### Table of band gap and formation energy: crystals of space group Pm that contain nitrogen

The table gives band gap and formation energy for 12 crystals of space group Pm that contain nitrogen, calculated with LDA in VASP. Mean atomic mass needs no calculation and is derived from the formula.

\begin{tabular}{lrrr}
\hline
crystal & band gap (eV) & mean atomic mass (u) & formation energy (eV/atom) \\
\hline
ZnSnN2 & 0.00 & 53.03 & -0.194 \\
KNaH4N2 & 1.91 & 11.77 & -0.518 \\
NbMoCN & 0.00 & 53.72 & -0.723 \\
CrWMo6N8 & 0.00 & 57.72 & -0.813 \\
Si5PbN8 & 1.64 & 32.83 & -0.946 \\
HfW2MoN4 & 0.00 & 87.27 & -1.039 \\
Nb3Al2GaN8 & 0.45 & 36.75 & -1.086 \\
Si5SnN8 & 2.99 & 26.51 & -1.127 \\
HfSi4GeN8 & 2.88 & 33.97 & -1.238 \\
Hf3W3Mo2N8 & 0.00 & 86.93 & -1.252 \\
Si5GeN8 & 4.07 & 23.22 & -1.278 \\
HfSi5N8 & 2.93 & 30.78 & -1.409 \\
\hline
\end{tabular}

A higher mean atomic mass tends to go with a smaller band gap, with some exceptions. An exception is Si5SnN8. Its mean atomic mass, 26.51 u, is higher than that of KNaH4N2, 11.77 u, but its band gap, 2.99 eV, is larger than the 1.91 eV of KNaH4N2. In the series Si5GeN8 4.07 eV, Si5SnN8 2.99 eV, Si5PbN8 1.64 eV, one element moves down its group and the band gap falls each time.

Calculated band gaps at the LDA level are usually smaller than measurements.